Crystals of space group P4/mmm that contain chlorine: band gaps

Below are calculated values of band gaps for 10 crystals of space group P4/mmm that contain chlorine. The calculations used LDA in FLEUR. All calculations start from structures that had been relaxed with PBEsol. The mean atomic mass is not a calculated result. It follows from the formula.

\begin{tabular}{lrr}
\hline
crystal & band gap (eV) & mean atomic mass (u) \\
\hline
BaSrBiCl & 0.00 & 117 \\
BaSrSbCl & 0.00 & 96 \\
LaBi2ClO4 & 1.13 & 82 \\
YBi2ClO4 & 1.28 & 76 \\
BaSrPCl & 0.00 & 73 \\
Cs2GeSnCl6 & 0.21 & 67 \\
K3BaSe2Cl & 0.85 & 64 \\
Cs2ScAgCl6 & 0.00 & 63 \\
BaSrCl4 & 4.85 & 61 \\
Y2PCl3 & 0.00 & 53 \\
\hline
\end{tabular}

These data show no clear trend of band gap with mean atomic mass.